# Calculated mean nearest-neighbour distance and band gap for crystals that contain selenium

The numbers below are calculated, not measured. They give mean nearest-neighbour distance and band gap for 8 crystals that contain selenium, from rev-vdW-DF2 runs in CP2K 2026.2.

| crystal | mean nearest-neighbour distance (Å) | band gap (eV) |
|---|---|---|
| Sc3GeSbSe7 (P3m1) | 2.724 | 0.80 |
| WMoTeSe3 (P3m1) | 2.595 | 0.60 |
| Sn2TeSe (P2_1/m) | 2.895 | 0.52 |
| Ge8Te4SeS3 (R-3m) | 2.848 | 0.18 |
| Zn3Se2S (Immm) | 2.596 | 0.00 |
| TlSe (I4/mcm) | 2.932 | 0.00 |
| NbSeS (R3m) | 2.523 | 0.00 |
| WSe3 (P6/mmm) | 2.477 | 0.00 |

Of these crystals, 3 contain sulfur. Their mean band gap is 0.06 eV, against 0.38 eV for the rest. I see no clear link between band gap and mean nearest-neighbour distance in this table.